What follows is a table of 12 crystals of space group I4/mmm together with their bulk modulus and elastic constant C13, each value calculated with PET-OMat-S in UPET.

```
crystal   bulk modulus (GPa)  C13 (GPa)
YGa2Ni2C              120.85         81
Li6SeS2                37.91         19
Be12Co                122.26         32
CoPd2Si6              128.72        115
In3Sn                  38.17         36
Cu8Ru                 153.85        142
TiAgGe                108.74         68
Nb8Ru                 186.89        143
LaMo2B2                97.56         36
EuMnSb2                16.92          0
GaRu3                 235.00        179
YAg2B2C               128.62         80
```

Comparing the columns shows that a higher bulk modulus mostly accompanies a higher elastic constant C13, even if the pattern has exceptions. A counterexample appears with TiAgGe and Be12Co: with 68 GPa against 32 GPa, TiAgGe has the higher elastic constant C13, and still its bulk modulus is lower, at 108.74 GPa compared with 122.26 GPa.